**Calculated density and volume per atom across crystals of space group C2/c**

For 17 crystals of space group C2/c, we calculate the density and volume per atom with SevenNet-l3i5+D3(BJ), running the calculations in SevenNet, and collect the results in the table below. The mean atomic mass does not come from the calculations. It follows directly from the chemical formula.

<table>
<tr><th>crystal</th><th>density (g/cm³)</th><th>volume per atom (Å³)</th><th>mean atomic mass (u)</th></tr>
<tr><td>MgZnO2</td><td>5.23</td><td>9.651</td><td>30</td></tr>
<tr><td>Li2CO3</td><td>2.10</td><td>9.740</td><td>12</td></tr>
<tr><td>NaMgBO3</td><td>2.96</td><td>9.919</td><td>18</td></tr>
<tr><td>NaZnBO3</td><td>3.99</td><td>10.204</td><td>25</td></tr>
<tr><td>MgSiO3</td><td>3.07</td><td>10.843</td><td>20</td></tr>
<tr><td>MgGeO3</td><td>4.37</td><td>11.010</td><td>29</td></tr>
<tr><td>ScTaO4</td><td>7.23</td><td>11.098</td><td>48</td></tr>
<tr><td>ZnP2O6</td><td>3.57</td><td>11.546</td><td>25</td></tr>
<tr><td>NaCdBO3</td><td>4.53</td><td>11.869</td><td>32</td></tr>
<tr><td>Ta2O5</td><td>8.63</td><td>12.147</td><td>63</td></tr>
<tr><td>NaCaBO3</td><td>2.77</td><td>12.176</td><td>20</td></tr>
<tr><td>Hf2N2O</td><td>10.76</td><td>12.380</td><td>80</td></tr>
<tr><td>YTaO4</td><td>7.46</td><td>12.389</td><td>56</td></tr>
<tr><td>Sr2ScTaO6</td><td>6.25</td><td>13.215</td><td>50</td></tr>
<tr><td>Sr2ScNbO6</td><td>5.11</td><td>13.286</td><td>41</td></tr>
<tr><td>Sr2ScBiO6</td><td>6.21</td><td>14.052</td><td>53</td></tr>
<tr><td>GeO2</td><td>3.82</td><td>15.177</td><td>35</td></tr>
</table>

No crystal here has a volume per atom above that of GeO2, 15.177 Å³, and none falls below that of MgZnO2, 9.651 Å³. Crystals with a higher mean atomic mass mostly have a larger volume per atom as well. Compare Ta2O5 with GeO2. The mean atomic mass is higher for Ta2O5, 63 u against 35 u, and still the volume per atom of Ta2O5 is smaller: 12.147 Å³ against 15.177 Å³. Among the crystals, 3 contain strontium. Their mean volume per atom is 13.518 Å³, against 11.439 Å³ for all the others.